**Computed volume per atom and net spin moment per atom for crystals that contain oxygen**

The table lists the volume per atom and net spin moment per atom of 7 crystals that contain oxygen, calculated with PBE+U in VASP. The mean atomic mass is not a calculated result but follows directly from the formula.

```
crystal             volume per atom (Å³)  net moment per atom (μB)  mean atomic mass (u)
KNiP3O9 (R3)                       15.29                     0.143                 23.91
KAl8Fe3O17 (Cm)                    11.50                     0.172                 23.95
CaV2NiO7 (Pmmn)                    13.10                     0.182                 28.42
NaFe11O17 (Cm)                     12.92                     0.172                 31.35
K2VZnO4 (Cmc2_1)                   17.71                     0.125                 32.31
NbMnO3 (R3c)                       12.12                     0.800                 39.17
BaMn2Ga2O6 (I-42m)                 17.95                     0.000                 43.88
```

In general, the net spin moment per atom is smaller where the volume per atom is larger. CaV2NiO7 does not follow this tendency: its volume per atom is larger than that of KAl8Fe3O17 (13.10 Å³ compared with 11.50 Å³), yet its net spin moment per atom is larger (0.182 μB compared with 0.172 μB). The largest net spin moment per atom belongs to NbMnO3 (0.800 μB). The smallest belongs to BaMn2Ga2O6 (0.000 μB). Calculations of this kind cannot tell whether each of these crystals can be prepared, and some of them exist only on paper.